The table below covers 6 crystals of space group Pmm2. For each one it gives the Fermi velocity and lattice parameter b as I computed them with PW91 in GPAW.

| crystal | mean Fermi velocity (×10⁵ m/s) | b (Å) |
|---|---|---|
| TaNbGe2 | 6.00 | 4.129 |
| Ni2SiGe | 5.77 | 3.273 |
| TiTaGe2 | 5.45 | 4.245 |
| ZrTaGe2 | 5.45 | 4.349 |
| TaVGe2 | 4.13 | 4.054 |
| VNi2Si | 2.60 | 3.438 |

In this set, the lattice parameter b and the Fermi velocity don't seem to be connected in any obvious way. Of all the entries, TaNbGe2 comes out with the highest Fermi velocity (6.00 ×10⁵ m/s), while the lowest Fermi velocity belongs to VNi2Si (2.60 ×10⁵ m/s).